### Calculated work function and density of states near the Fermi level for films with (110) faces

For each of 8 films with (110) faces, the work function and density of states near the Fermi level were calculated with revPBE in GPAW and entered in the table below. No relaxation was performed at this stage. The structures had already been relaxed with PBE.

| crystal | crystal structure | film | work function (eV) | DOS within 0.2 eV of the Fermi level (states/eV per atom) |
|---|---|---|---|---|
| Li2GaPTe(110) | – | 10 Å, Li at the surface | 4.4 | 0.24 |
| ZnPt(110) | P4/mmm | 10.2 Å | 4.5 | 0.33 |
| TiN(110) | – | 9 Å, Ti at the surface | 2.9 | 0.40 |
| WSiGe(110) | I4mm | 11.6 Å | 4.2 | 0.62 |
| TiRu(110) | CsCl type | 10.9 Å | 4.3 | 0.69 |
| YAu(110) | CsCl type | 5.1 Å | 3.1 | 0.97 |
| Nb(110) | bcc | 11.7 Å | 4.4 | 1.43 |
| Co2NiIr(110) | Pmmm | 8.4 Å | 5.0 | 1.54 |

As far as this table goes, the work function does not follow the density of states near the Fermi level in any clear way. The density of states near the Fermi level ranges from 0.24 states/eV per atom for Li2GaPTe(110) to 1.54 states/eV per atom for Co2NiIr(110).